Below, 11 films with (010) faces that contain tin are listed together with their electron affinity, ionisation energy and band gap. All values were obtained from calculations with PBE in CP2K 2026.2. The structures used had been relaxed beforehand with PBEsol.

| crystal | crystal structure | film | electron affinity (eV) | ionisation energy (eV) | band gap (eV) |
|---|---|---|---|---|---|
| Si3Ge2Sn(010) | Imm2 | 8.1 Å, H-capped | 3.32 | 4.2 | 0.89 |
| Ge2SnC3(010) | Imm2 | 20.0 Å, H-capped | 2.69 | 4.2 | 1.54 |
| Sn2Sb2Te4Se(010) | Cm | 6.1 Å | 3.74 | 4.2 | 0.51 |
| Si2Ge3Sn(010) | Imm2 | 12.1 Å, H-capped | 3.56 | 4.2 | 0.69 |
| SiGe3Sn2(010) | Cm | 6.3 Å, H-capped | 3.12 | 4.4 | 1.25 |
| SiGe4Sn(010) | Imm2 | 6.2 Å, H-capped | 3.48 | 4.5 | 1.00 |
| Si3Sn(010) | Fmm2 | 4.8 Å, H-capped | 3.87 | 5.0 | 1.13 |
| CuAgSnSe3(010) | Cm | 6.2 Å | 4.81 | 5.0 | 0.21 |
| Si3Ge3SnC(010) | Cm | 3.8 Å | 4.37 | 5.0 | 0.67 |
| Cd2SnO4(010) | Pbam | 10.0 Å | 5.23 | 5.9 | 0.69 |
| Ti2GeSnO8(010) | Immm | 9.8 Å | 6.54 | 7.4 | 0.90 |

As a rule, crystals whose electron affinity is larger also have a higher ionisation energy. One departure is seen for Sn2Sb2Te4Se(010), whose electron affinity of 3.74 eV is larger than the 3.12 eV of SiGe3Sn2(010), while its ionisation energy of 4.2 eV is lower than the 4.4 eV of SiGe3Sn2(010).